# Elastic constant C12 and volume per atom, computed for crystals of space group P-6m2

For 10 crystals of space group P-6m2, this entry gives elastic constant C12 and volume per atom as obtained from MACE-MPA-0 calculations in MACE 0.3.16.

| crystal | C12 (GPa) | volume per atom (Å³) |
|---|---|---|
| Sc2GaInS6 | 78 | 22.27 |
| Hf4BiAsP2 | 79 | 20.09 |
| Y2Fe2Ni6CuPt | 109 | 14.56 |
| Cr3Fe3Ge2 | 135 | 11.75 |
| In2CdGeO6 | 152 | 13.82 |
| MgCuO2 | 153 | 11.19 |
| Na2GeSnO4 | 161 | 14.71 |
| Co2NiCu | 162 | 11.16 |
| Ni3Pd | 163 | 12.23 |
| TaMoN2 | 266 | 10.52 |

Of the crystals listed, Sc2GaInS6 has the largest volume per atom, 22.27 Å³, and TaMoN2 the smallest, 10.52 Å³. Crystals with a higher elastic constant C12 tend to have a smaller volume per atom. Compared with Cr3Fe3Ge2, Na2GeSnO4 has a higher elastic constant C12, 161 GPa against 135 GPa. Even so, its volume per atom of 14.71 Å³ is larger than that of Cr3Fe3Ge2, 11.75 Å³.